### Crystals of space group Immm that contain oxygen: band gaps

This table covers 14 crystals of space group Immm that contain oxygen. It shows band gaps. These were computed with HSE06@PBE, using GPAW. Geometry: relaxed with r2SCAN before the calculations shown here. Mean atomic mass comes from the formula alone. No calculation is needed.

```
crystal      mean atomic mass (u)  band gap (eV)
CsO                            74            3.4
TaNb3Al4O16                    34            3.5
GeSn3O8                        46            2.8
ZrHf2O6                        60            5.5
SiSn3O8                        43            3.3
TaBi2SbO8                      71            1.5
Ta3NbAl4O16                    42            3.6
HfSi3O8                        33            5.7
RbO                            51            3.5
Lu2TaNbO8                      63            4.4
Hf3SiO8                        58            4.6
Y2TaNbO8                       48            4.4
Zr3SiO8                        36            4.4
HfSiSn2O8                      48            4.0
```

Knowing the band gap of a crystal here does not help to guess its mean atomic mass. Consider the 4 crystals that contain hafnium. On average their band gap is 5.0 eV. The remaining crystals average 3.5 eV. HfSi3O8 has the largest band gap, at 5.7 eV. TaBi2SbO8 has the smallest, at 1.5 eV.